Each of the 14 crystals of 5 elements in this table has its mean nearest-neighbour distance, density, formation energy and band gap given, calculated with PBEsol in VASP 6.6.1.

```
crystal,mean nearest-neighbour distance (Å),density (g/cm³),formation energy (eV/atom),band gap (eV)
Ga2In2SbAsP2 (P3m1),2.4936,5.1,-0.147,0.0
Al3InSb2AsP (Cm),2.4955,4.3,-0.216,0.7
Zn6AlGa2BN8 (P1),1.8035,4.7,-0.275,0.8
HfTiWMoSi4 (Pmm2),2.6054,8.5,-0.375,0.0
Mg2ZnCdHg2Te6 (Pmn2_1),2.7450,5.8,-0.430,0.6
Cd2Bi2S4IBr (Cm),2.6505,6.4,-0.589,1.7
Sc3Ga2In2AsN8 (Pm),2.0278,5.3,-0.664,0.0
Mg5HgTeSe4S (Cm),2.5602,4.1,-0.992,1.3
Rb2KTi3P3Br6 (P-62m),2.6264,3.6,-1.079,0.0
TiSi2GeN4O2 (P1),1.7170,3.3,-1.498,2.6
HfSi2Ge3Sn2O16 (Pmm2),1.8582,6.5,-2.172,1.8
KBaTiNbO6 (F-43m),2.1497,5.4,-2.945,1.6
BaSr2CaZr4O12 (Imm2),2.1444,5.3,-3.356,3.4
LaYScAlO6 (I-4),2.0055,5.7,-3.486,3.5
```

The formation energy ranges from -3.486 eV/atom for LaYScAlO6 up to -0.147 eV/atom for Ga2In2SbAsP2. Crystals with a larger band gap mostly have a lower formation energy. Compare Zn6AlGa2BN8 and Rb2KTi3P3Br6. The band gap of Zn6AlGa2BN8 is larger, 0.8 eV against 0.0 eV, but its formation energy is higher: -0.275 eV/atom against -1.079 eV/atom. Another pair that does not fit is Al3InSb2AsP and Sc3Ga2In2AsN8. With 0.7 eV against 0.0 eV, Al3InSb2AsP has the larger band gap. Its formation energy, however, is higher: -0.216 eV/atom for Al3InSb2AsP against -0.664 eV/atom for Sc3Ga2In2AsN8.